Listed below are 18 crystals of two elements with their Fermi velocity and density of states near the Fermi level, as calculated with revTPSS in VASP 6.6.1. The geometries used here came from an earlier relaxation with PBEsol. The column of mean atomic masses was obtained from the formulas, not from the calculations.

```
crystal             mean Fermi velocity (×10⁵ m/s)  DOS within 0.2 eV of the Fermi level (states/eV per atom)  mean atomic mass (u)
TeSe (zinc blende)                             4.8                                                        1.0                   103
Ti3Zn (Pmm2)                                   1.5                                                        1.0                    52
Ag3Sb (Cu3Au type)                            10.6                                                        0.3                   111
AlNi (CsCl type)                               7.2                                                        0.4                    43
SiSn (I-4m2)                                  12.6                                                        0.4                    73
LaPd (Cmcm)                                    4.9                                                        0.7                   123
InSi (I-4m2)                                  10.5                                                        0.5                    71
NiSi2 (fluorite)                               6.4                                                        0.3                    38
TiCo (CsCl type)                               4.0                                                        0.7                    53
NbO2 (fluorite)                                1.9                                                        1.2                    42
CeZr (R-3m)                                    2.8                                                        2.2                   116
MnAl (P4/mmm)                                  4.8                                                        0.5                    41
TiRu (CsCl type)                               7.3                                                        0.2                    74
WMo3 (P4/mmm)                                  5.0                                                        0.5                   118
MoP (rock salt)                                4.0                                                        1.2                    63
Ni3Pt (Cmmm)                                   2.6                                                        1.3                    93
TiAl (P4/mmm)                                  3.9                                                        0.9                    37
MoGe2 (I4/mmm)                                 4.0                                                        0.2                    80
```

Of the crystals listed, SiSn had the highest Fermi velocity, 12.6 ×10⁵ m/s, and Ti3Zn had the lowest Fermi velocity, 1.5 ×10⁵ m/s. Crystals with a higher Fermi velocity tended to have a lower density of states near the Fermi level. Not every crystal followed this tendency. InSi, with a Fermi velocity of 10.5 ×10⁵ m/s, had a higher Fermi velocity than MoGe2 (4.0 ×10⁵ m/s), yet its density of states near the Fermi level of 0.5 states/eV per atom was higher than the 0.2 states/eV per atom of MoGe2.